### Table of mean nearest-neighbour distance, density and minimum direct gap for crystals of space group R-3m that contain oxygen

Listed below are 8 crystals of space group R-3m that contain oxygen with their mean nearest-neighbour distance, density and minimum direct gap, calculated in SIESTA at the LDA level. The mean atomic mass follows from the chemical formula and is not a result of the calculations.

| crystal | mean nearest-neighbour distance (Å) | density (g/cm³) | minimum direct gap (eV) | mean atomic mass (u) |
|---|---|---|---|---|
| LiCoO2 | 1.929 | 5.35 | 0.9 | 24 |
| Zn2Al3InO8 | 1.930 | 5.40 | 3.2 | 32 |
| LiAlO2 | 1.940 | 3.52 | 6.9 | 16 |
| Zn2Ga3InO8 | 1.984 | 6.46 | 2.2 | 42 |
| Sc3Zn2InO8 | 2.024 | 5.17 | 3.1 | 36 |
| ScAgO2 | 2.053 | 5.84 | 2.7 | 46 |
| ZrTiO4 | 2.071 | 5.76 | 1.9 | 34 |
| InAgO2 | 2.078 | 7.37 | 1.1 | 64 |

InAgO2 shows the largest mean nearest-neighbour distance in the table, 2.078 Å. The smallest mean nearest-neighbour distance, 1.929 Å, belongs to LiCoO2. The mean atomic mass and the mean nearest-neighbour distance tend to rise together: where the mean atomic mass is higher, the mean nearest-neighbour distance is mostly larger as well. The tendency does not hold for Zn2Ga3InO8 compared with ZrTiO4. Although the mean atomic mass of Zn2Ga3InO8 is higher, at 42 u against 34 u, its mean nearest-neighbour distance of 1.984 Å is smaller than the 2.071 Å of ZrTiO4.